For 11 crystals that contain magnesium, the band gap and volume per atom were computed at the LDA level with SIESTA. The table gives the results. The mean atomic mass is not a result of the calculations. It follows directly from the formula.

| crystal | structure | band gap (eV) | mean atomic mass (u) | volume per atom (Å³) |
|---|---|---|---|---|
| RbMg2AsSe | I-4m2 | 0.6 | 58 | 31.112 |
| Mg7PbTe2Se6 | Amm2 | 1.9 | 69 | 28.789 |
| Mg2CdHg2S5 | I-4m2 | 1.0 | 72 | 23.813 |
| Mg2ScTa | Pmm2 | 0.0 | 69 | 19.376 |
| MgScAg2 | Heusler | 0.0 | 71 | 17.671 |
| Mg3AsH3 | Pm-3m | 1.8 | 22 | 16.518 |
| Mg3Zn2S5 | I4/mmm | 0.6 | 36 | 16.499 |
| BaMg3O4 | Pm-3m | 0.0 | 34 | 13.341 |
| MgCd2CoO4 | P3m1 | 0.0 | 47 | 13.208 |
| MgO | P4_2/mnm | 3.4 | 20 | 12.241 |
| MgSnO3 | I4/mcm | 1.4 | 38 | 11.769 |

The volume per atom is largest for RbMg2AsSe at 31.112 Å³ and smallest for MgSnO3 at 11.769 Å³. Crystals with a larger volume per atom mostly have a higher mean atomic mass as well. Compare RbMg2AsSe and MgScAg2: the volume per atom is 31.112 Å³ for RbMg2AsSe and 17.671 Å³ for MgScAg2, while the mean atomic mass is 58 u and 71 u. Against the tendency, the mean atomic mass of RbMg2AsSe is lower. LDA usually gives band gaps smaller than those measured. With LDA, calculated volumes usually come out slightly too small, and densities correspondingly slightly too high. It remains open from these calculations whether all of the crystals can be made, since some exist only on paper.